This table collects 15 crystals of space group Cmcm. Their longitudinal speed of sound, minimum optical phonon frequency, density and shear modulus were calculated with SevenNet 0.13.0 at the SevenNet-l3i5 level.

```json
[
  {"crystal": "ZnSi2O5", "longitudinal speed of sound (km/s)": 7.93, "min. optical phonon at Γ (cm⁻¹)": 96, "density (g/cm³)": 4.2, "shear modulus (GPa)": 73.18},
  {"crystal": "Sb3N5", "longitudinal speed of sound (km/s)": 6.14, "min. optical phonon at Γ (cm⁻¹)": 95, "density (g/cm³)": 6.4, "shear modulus (GPa)": 67.96},
  {"crystal": "ZnGe2O5", "longitudinal speed of sound (km/s)": 6.77, "min. optical phonon at Γ (cm⁻¹)": 93, "density (g/cm³)": 5.4, "shear modulus (GPa)": 60.69},
  {"crystal": "LaRe2SiC", "longitudinal speed of sound (km/s)": 4.91, "min. optical phonon at Γ (cm⁻¹)": 78, "density (g/cm³)": 11.0, "shear modulus (GPa)": 48.89},
  {"crystal": "YAlGa", "longitudinal speed of sound (km/s)": 4.50, "min. optical phonon at Γ (cm⁻¹)": 69, "density (g/cm³)": 4.9, "shear modulus (GPa)": 21.94},
  {"crystal": "CaHf2O5", "longitudinal speed of sound (km/s)": 5.70, "min. optical phonon at Γ (cm⁻¹)": 65, "density (g/cm³)": 6.7, "shear modulus (GPa)": 54.50},
  {"crystal": "MgHf2O5", "longitudinal speed of sound (km/s)": 5.74, "min. optical phonon at Γ (cm⁻¹)": 63, "density (g/cm³)": 7.1, "shear modulus (GPa)": 63.49},
  {"crystal": "FeCo3Ge", "longitudinal speed of sound (km/s)": 5.68, "min. optical phonon at Γ (cm⁻¹)": 62, "density (g/cm³)": 8.8, "shear modulus (GPa)": 50.27},
  {"crystal": "Hf3Co2Ge3", "longitudinal speed of sound (km/s)": 4.40, "min. optical phonon at Γ (cm⁻¹)": 47, "density (g/cm³)": 11.1, "shear modulus (GPa)": 43.22},
  {"crystal": "ThFeSe3", "longitudinal speed of sound (km/s)": 4.24, "min. optical phonon at Γ (cm⁻¹)": 44, "density (g/cm³)": 8.5, "shear modulus (GPa)": 34.10},
  {"crystal": "LaTiGe2", "longitudinal speed of sound (km/s)": 4.32, "min. optical phonon at Γ (cm⁻¹)": 43, "density (g/cm³)": 6.2, "shear modulus (GPa)": 26.49},
  {"crystal": "LuRe2SiC", "longitudinal speed of sound (km/s)": 4.64, "min. optical phonon at Γ (cm⁻¹)": 42, "density (g/cm³)": 12.6, "shear modulus (GPa)": 45.64},
  {"crystal": "Hf2ZnO5", "longitudinal speed of sound (km/s)": 5.39, "min. optical phonon at Γ (cm⁻¹)": 31, "density (g/cm³)": 7.6, "shear modulus (GPa)": 53.61},
  {"crystal": "ThZnSe3", "longitudinal speed of sound (km/s)": 3.62, "min. optical phonon at Γ (cm⁻¹)": -77, "density (g/cm³)": 7.3, "shear modulus (GPa)": 21.44},
  {"crystal": "SrZnTeO", "longitudinal speed of sound (km/s)": 3.73, "min. optical phonon at Γ (cm⁻¹)": -125, "density (g/cm³)": 5.5, "shear modulus (GPa)": 22.38}
]
```

Looking at shear modulus and longitudinal speed of sound side by side, most crystals with a higher shear modulus also show a higher longitudinal speed of sound. An example that goes the other way: the shear modulus of ThFeSe3 (34.10 GPa) is higher than that of YAlGa (21.94 GPa), and still ThFeSe3 has a lower longitudinal speed of sound, 4.24 km/s compared with 4.50 km/s.

In the phonon table below, a negative frequency stands for an imaginary one. An imaginary frequency means the structure is not stable in this form. Calculations of this kind do not show whether all of these crystals can actually be made, and some of them exist only on paper.